What follows is a table of formation energy and lattice parameter a for 14 crystals of space group P4_2/n that contain boron, computed with PBE in VASP.

```
crystal  formation energy (eV/atom)  a (Å)
DyFe4B4                      -0.489  6.940
SmCo4B4                      -0.489  7.009
YFe4B4                       -0.489  6.943
TbFe4B4                      -0.485  6.954
NdCo4B4                      -0.465  7.055
TmMn4B4                      -0.452  6.986
PrCo4B4                      -0.448  7.083
NdFe4B4                      -0.437  7.053
PrFe4B4                      -0.421  7.078
LaFe4B4                      -0.421  7.107
TbNi4B4                      -0.415  7.081
ErNi4B4                      -0.412  7.022
SmNi4B4                      -0.404  7.161
NdNi4B4                      -0.391  7.222
```

NdNi4B4 has the largest lattice parameter a in the table, at 7.222 Å. The smallest lattice parameter a belongs to DyFe4B4, at 6.940 Å. The formation energy and the lattice parameter a mostly move together in this table, with a higher formation energy usually meaning a larger lattice parameter a.

The tendency does not hold for ErNi4B4 and PrCo4B4. Although ErNi4B4 has a higher formation energy (-0.412 eV/atom against -0.448 eV/atom), its lattice parameter a (7.022 Å) is smaller than that of PrCo4B4 (7.083 Å). If you separate out the 4 crystals that contain nickel, their mean lattice parameter a is 7.122 Å, compared with 7.021 Å for the rest.